The table below lists the volume per atom and density of 9 crystals that contain magnesium, calculated with PBE in VASP. The mean atomic mass follows from the formula alone and is not computed. The volumes from PBE are usually slightly above measured values, which makes the densities slightly too low. Calculations of this kind do not show whether all of these crystals can be made. Some of them exist only on paper.

\begin{tabular}{lrrr}
\hline
crystal & mean atomic mass (u) & volume per atom (Å³) & density (g/cm³) \\
\hline
Mg6AuPt (P-6m2) & 67 & 18.7 & 5.98 \\
Mg2TiGeSe6 (R3) & 64 & 23.1 & 4.62 \\
LaMg2 (I4\_1/amd) & 63 & 28.2 & 3.68 \\
MgMo (CsCl type) & 60 & 17.0 & 5.86 \\
Mg3Sn3Se2S4 (P2/c) & 60 & 22.8 & 4.33 \\
MgCd5O6 (Cm) & 57 & 16.2 & 5.83 \\
MgCr6Al2GaAs3 (P-6m2) & 53 & 14.1 & 6.19 \\
Mg2HfTiO6 (R3m) & 37 & 13.1 & 4.72 \\
MgCo7O8 (P3m1) & 35 & 11.8 & 4.96 \\
\hline
\end{tabular}

A higher mean atomic mass mostly goes with a larger volume per atom in this table. The trend does not hold for every pair. Mg6AuPt has the higher mean atomic mass (67 u against 63 u), yet its volume per atom is smaller than that of LaMg2 (18.7 Å³ against 28.2 Å³). The largest volume per atom in the table belongs to LaMg2, with 28.2 Å³. The smallest belongs to MgCo7O8, with 11.8 Å³.